The following table gives calculated values of distance to the site's neighbours, maximum gap near the Fermi level and change in volume per atom for 10 gallium-doped crystals. All values were obtained with PBEsol in Quantum ESPRESSO.

```
crystal,crystal structure,defect,mean distance to neighbours (Å),max. gap near the Fermi level (eV),change in volume (%)
SiGeO4,Cmmm,"Ga-doped, +1% biaxial strain in the (001) plane, cell of 24 atoms",1.94,2.81,2.0
ZnTe,zinc blende,"Ga-doped, cell of 32 atoms",2.75,0.97,1.3
SiC,P6_3mc,"Ga-doped, cell of 32 atoms",1.99,1.82,1.2
ScAlInN3,P3m1,"Ga-doped, cell of 24 atoms",2.16,1.59,0.8
ZnIn2Se4,I-4,"Ga-doped, +0.75% biaxial strain in the (001) plane, cell of 35 atoms",2.46,0.85,0.8
Si7Ge,R3m,"Ga-doped, cell of 32 atoms",2.38,0.27,0.4
GeC,zinc blende,"Ga-doped, cell of 32 atoms",2.02,1.54,0.3
Cd3HgS4,P-43m,"Ga-doped, cell of 32 atoms",2.32,0.58,-0.6
ScN,P6_3/mmc,"Ga-doped, cell of 32 atoms",2.14,0.53,-1.0
InF3,R-3c,"Ga-doped, cell of 32 atoms",1.92,4.08,-3.4
```

Of the crystals listed, Ga-doped InF3 has the largest maximum gap near the Fermi level, at 4.08 eV, and Ga-doped Si7Ge the smallest maximum gap near the Fermi level, at 0.27 eV. As a rule, though with some exceptions, the crystals with a larger distance to the site's neighbours are those with a smaller maximum gap near the Fermi level. One departure concerns Ga-doped ZnTe and Ga-doped ScN. With a distance to the site's neighbours of 2.75 Å, Ga-doped ZnTe exceeds Ga-doped ScN (2.14 Å), while its maximum gap near the Fermi level, at 0.97 eV, is larger than that of Ga-doped ScN, at 0.53 eV.